For 13 silicon vacancies, the table gives the outward shift of the neighbours and maximum shift of a host atom that VASP yields at the r2SCAN level.

| crystal | crystal structure | defect | mean outward shift of neighbours (Å) | max. shift of a host atom (Å) |
|---|---|---|---|---|
| Si3Ge2Sn2C3 | P3m1 | Si vacancy (site 3 of 3), cell of 29 atoms | 1.0 | 0.997 |
| MoSiC2 | R3m | Si vacancy, cell of 27 atoms | 0.3 | 0.324 |
| Si6Ge | C2/m | Si vacancy (site 6 of 6), cell of 27 atoms | 0.3 | 0.806 |
| SiC | Cm | Si vacancy (site 5 of 5), cell of 29 atoms | 0.2 | 0.795 |
| RhSi | P2_13 | Si vacancy, cell of 31 atoms | 0.0 | 0.098 |
| Si9Ge | Cm | Si vacancy (site 8 of 9), cell of 29 atoms | -0.1 | 0.120 |
| Si7C | P-4m2 | Si vacancy (site 2 of 4), cell of 31 atoms | -0.1 | 0.102 |
| Si7Ge | I-42m | Si vacancy (site 1 of 3), cell of 31 atoms | -0.1 | 0.128 |
| Si9Sn | R3m | Si vacancy (site 6 of 9), cell of 29 atoms | -0.2 | 0.415 |
| SiGe | Cm | Si vacancy (site 4 of 5), cell of 29 atoms | -0.2 | 0.366 |
| SiSn | Imm2 | Si vacancy, cell of 31 atoms | -0.3 | 0.349 |
| Si5Sn3 | P3m1 | Si vacancy (site 4 of 5), cell of 31 atoms | -0.5 | 2.030 |
| Si6Ge5Sn | Cm | Si vacancy (site 4 of 6), cell of 23 atoms | -0.6 | 2.191 |

The outward shift of the neighbours does not follow the maximum shift of a host atom in any clear way here. The maximum shift of a host atom ranges from 0.098 Å for the Si vacancy in RhSi to 2.191 Å for the Si vacancy in Si6Ge5Sn. For the 5 crystals that contain tin, the mean maximum shift of a host atom is 1.196 Å, while the remaining crystals average 0.342 Å.